## Results for films with (010) faces: electron affinity, band gap, surface energy and ionisation energy

The table gives electron affinity, band gap, surface energy and ionisation energy of 9 films with (010) faces. These are calculated values, obtained with PBE in Quantum ESPRESSO.

| crystal | crystal structure | film | electron affinity (eV) | band gap (eV) | surface energy (J/m²) | ionisation energy (eV) |
|---|---|---|---|---|---|---|
| ZnSiN2(010) | Pna2_1 | 12.6 Å | 3.586 | 2.45 | 1.9 | 6.0 |
| Sc5InN6(010) | Cmmm | 20.5 Å | 3.551 | 0.38 | 1.2 | 3.9 |
| HfSnO4(010) | Cmmm | 13.8 Å | 5.549 | 1.73 | 1.1 | 7.3 |
| La2ScInO6(010) | P2_1/c | 11.5 Å | 2.783 | 2.69 | 1.1 | 5.5 |
| AlIn2Cu3O6(010) | C2/m | 9.6 Å | 3.917 | 0.29 | 0.9 | 4.2 |
| MgZn2CdO4(010) | Cm | 6.8 Å | 4.402 | 1.44 | 0.9 | 5.8 |
| AlGaInAs3(010) | Cm | 6.2 Å | 4.632 | 0.46 | 0.6 | 5.1 |
| BiSb3Te4Se2(010) | Cm | 8.4 Å | 3.969 | 1.03 | 0.2 | 5.0 |
| TiO2(010) | Pnma | 5.7 Å | 4.377 | 3.43 | 0.2 | 7.8 |

The band gap ranges from 0.29 eV for AlIn2Cu3O6(010) to 3.43 eV for TiO2(010). In most cases, a higher ionisation energy goes with a larger band gap.

HfSnO4(010) and La2ScInO6(010) go against this. HfSnO4(010) has the higher ionisation energy (7.3 eV against 5.5 eV), yet its band gap is smaller: 1.73 eV against 2.69 eV. Grouped by whether they contain indium: mean band gap is 0.95 eV for the 4 that do and 2.02 eV for those that do not.